Table of distance to the site's neighbours and density of states near the Fermi level for point defects in crystals that contain nitrogen

This table covers 10 point defects in crystals that contain nitrogen. Its columns hold the distance to the site's neighbours and density of states near the Fermi level, which we obtain from r2SCAN+rVV10 calculations in VASP 6.6.1.

| crystal | crystal structure | defect | mean distance to neighbours (Å) | DOS within 0.4 eV of the Fermi level (states/eV per atom) |
|---|---|---|---|---|
| TaWCN | Pmm2 | 25% Si | 2.35 | 0.1 |
| Nb2W3C2N3 | P-6m2 | B-doped, cell of 40 atoms | 2.24 | 0.3 |
| TaNb3N4 | Fmm2 | 25% B | 2.27 | 0.5 |
| VWCN | R3m | 14.3% O | 2.35 | 0.5 |
| Ba3N | P6_3/mcm | Hf-doped, cell of 24 atoms | 1.97 | 0.9 |
| Zr2HfCN2 | P-3m1 | P-doped, cell of 24 atoms | 2.45 | 0.3 |
| WMoN2 | P3m1 | 25% S, −1.6% biaxial strain in the (0001) plane | 2.50 | 0.5 |
| ZrHf2CN | R3m | 25% B | 2.32 | 0.5 |
| Nb3VC2N2 | P3m1 | 12.5% Cl | 2.35 | 0.4 |
| ZrTaN2 | P-6m2 | Hf-doped, cell of 36 atoms | 2.26 | 0.4 |

The density of states near the Fermi level does not follow the distance to the site's neighbours in any clear way across these crystals. WMoN2 with 25% S has the largest distance to the site's neighbours in the table, 2.50 Å, and Hf-doped Ba3N has the smallest distance to the site's neighbours, 1.97 Å.